### Work function, density of states near the Fermi level and mean nearest-neighbour distance for a set of films with (100) faces

We report here the work function, density of states near the Fermi level and mean nearest-neighbour distance of 16 films with (100) faces, each calculated with WC in SIESTA.

```
crystal	crystal structure	film	work function (eV)	DOS within 0.2 eV of the Fermi level (states/eV per atom)	mean nearest-neighbour distance (Å)
La2Sb(100)	I4/mmm	4.6 Å	1.942	1.859	3.205
VPd3(100)	I4/mmm	5.7 Å	4.518	1.114	2.646
NbW(100)	Cmmm	8.0 Å	3.300	1.011	2.678
TiSi(100)	Cmmm	5.5 Å	3.745	0.897	2.644
KNi2Se2(100)	I4/mmm	3.9 Å	4.363	0.882	2.469
NiGe(100)	Pnma	7.9 Å	4.551	0.548	2.369
Cs2BaZn6Sn6(100)	–	7 Å, Cs at the surface	3.429	0.522	2.885
Cu3Sn(100)	Pmmn	4.3 Å	4.502	0.508	2.572
Rb2BaZn6Sn6(100)	–	7 Å, Rb at the surface	3.610	0.495	2.887
LaRhGe3(100)	I4mm	8.8 Å	3.981	0.485	2.585
ZrCuSiP(100)	P4/nmm	7.1 Å	4.552	0.478	2.428
Al4CuPt(100)	I422	12.2 Å	4.166	0.415	2.523
MgZnPb2(100)	–	11 Å, Zn at the surface	3.780	0.415	3.059
BaZn2Sn2(100)	–	7 Å, Ba at the surface	3.625	0.408	2.885
WO2(100)	rutile	12.5 Å	5.759	0.283	1.939
TiWO4(100)	Pmma	5.9 Å	3.930	0.187	1.869
```

Among the crystals listed, the largest mean nearest-neighbour distance is found for La2Sb(100), at 3.205 Å, while TiWO4(100) has the smallest, at 1.869 Å. With few exceptions, the work function is smaller where the mean nearest-neighbour distance is larger.

Exceptions do occur. VPd3(100) has a larger mean nearest-neighbour distance than TiWO4(100) (2.646 Å against 1.869 Å), yet its work function is larger (4.518 eV against 3.930 eV). Likewise, MgZnPb2(100) shows a larger mean nearest-neighbour distance than NbW(100) (3.059 Å and 2.678 Å, respectively) but a work function that is larger (3.780 eV against 3.300 eV).